Consider the 15 crystals of space group Pmma in the table below, whose volume per atom and density have been obtained from PBE calculations run in the unnamed code.

| crystal | volume per atom (Å³) | density (g/cm³) |
|---|---|---|
| HfNbN2 | 11.254 | 11.045 |
| TiWO5 | 12.134 | 6.094 |
| ZrTiO4 | 13.111 | 4.287 |
| Ni2CuGe2 | 13.337 | 8.123 |
| InCu3O2 | 16.179 | 5.772 |
| TaMo3 | 16.324 | 11.922 |
| HfTiSiGe | 16.989 | 7.992 |
| NbVO4 | 17.916 | 3.211 |
| MgZn | 17.991 | 4.139 |
| Li2MgAg | 18.009 | 3.367 |
| MgAl | 19.281 | 2.208 |
| TiSiO4 | 20.754 | 1.866 |
| SiSn | 27.712 | 4.398 |
| NbVS4 | 27.896 | 2.699 |
| NbVSe4 | 37.332 | 3.408 |

The volume per atom ranges from 11.254 Å³ for HfNbN2 up to 37.332 Å³ for NbVSe4. Broadly speaking, the crystals with a larger volume per atom are those with a lower density, though the link is a tendency rather than a rule. One exception is SiSn compared with NbVO4. Its volume per atom of 27.712 Å³ exceeds the 17.916 Å³ of NbVO4, while its density of 4.398 g/cm³ is higher than the 3.211 g/cm³ of NbVO4. Why is SiSn denser than NbVO4 when its atoms have more room? The answer is the mass of those atoms. With a mean atomic mass of 73.4 u, against 34.6 u for NbVO4, the numerator in mean atomic mass over volume per atom grows by more than the denominator, and the density of SiSn comes out higher. If we split the table, the 3 crystals that contain vanadium come to a mean volume per atom of 27.715 Å³, and the remaining ones to 16.923 Å³.